## Computed electron affinity and ionisation energy of films that contain sulfur

For 12 films that contain sulfur, we calculated electron affinity and ionisation energy with PW91 as implemented in VASP, and the results are collected below. Before these calculations, the crystal structures were relaxed with a different method, PBE.

| crystal | crystal structure | film | electron affinity (eV) | ionisation energy (eV) |
|---|---|---|---|---|
| PbS(10-10) | P6_3mc | 3.6 Å | 3.5 | 4.3 |
| Pb4SeS3(10-10) | R-3m | 6.2 Å | 4.4 | 4.7 |
| In2S3(10-11) | R-3c | 11.0 Å | 5.5 | 6.4 |
| CdS(110) | zinc blende | 12.5 Å | 4.6 | 6.0 |
| SnS2(001) | Fd-3m | 10.6 Å | 5.2 | 6.1 |
| SnPb2Se2S(11-20) | P3m1 | 8.6 Å | 3.5 | 4.5 |
| Ga2CS(11-20) | R3m | 7.0 Å | 4.3 | 5.2 |
| Sn5Se3S2(11-20) | R-3m | 8.4 Å | 3.8 | 4.7 |
| OsS2(001) | Pa-3 | 11.3 Å | 4.6 | 5.0 |
| CdSO4(100) | Pmn2_1 | 13.2 Å | 4.9 | 7.7 |
| Pb3SeS2(100) | C2/m | 6.4 Å | 4.4 | 4.4 |
| SnPb2SeS2(11-20) | P3m1 | 8.5 Å | 3.4 | 4.5 |

As a rule, crystals with a higher ionisation energy here also have a larger electron affinity, though not every pair follows it. Look at Sn5Se3S2(11-20) and Pb3SeS2(100) to see that the rule is not strict: Sn5Se3S2(11-20) has a higher ionisation energy (4.7 eV against 4.4 eV), but a smaller electron affinity (3.8 eV against 4.4 eV). Looking at the electron affinity, In2S3(10-11) sits at the top with 5.5 eV, while SnPb2SeS2(11-20) is at the bottom with 3.4 eV. Taking the 5 crystals that contain lead on their own gives a mean electron affinity of 3.8 eV, against 4.7 eV for the others.